Calculated density and minimum optical phonon frequency of crystals that contain hafnium

This table lists the density and minimum optical phonon frequency of 8 crystals that contain hafnium, which I calculated with MACE-MPA-0 in MACE.

| crystal | density (g/cm³) | min. optical phonon at Γ (cm⁻¹) |
|---|---|---|
| Zr3HfS8 (C222) | 4.111 | -45.0 |
| Zr2HfVS8 (C2/m) | 4.133 | 12.4 |
| Mg4HfSiO8 (F-43m) | 4.736 | 141.4 |
| MgHfCu2O4 (P-3m1) | 6.199 | -31.6 |
| Ba2ZrHfN4 (P4mm) | 6.714 | 76.9 |
| ZrHf2NbSi4 (Pmmm) | 7.797 | -95.5 |
| ZrHf2NbO8 (R3m) | 8.465 | 81.9 |
| ScHf2Nb (Pmm2) | 9.619 | 37.3 |

Knowing the density of a crystal in this table tells little about its minimum optical phonon frequency. Of the crystals in the table, 3 contain niobium. Their mean density is 8.627 g/cm³, while the others average 5.179 g/cm³.

I list imaginary phonon frequencies as negative numbers. Where one appears, the structure is not stable in the form given.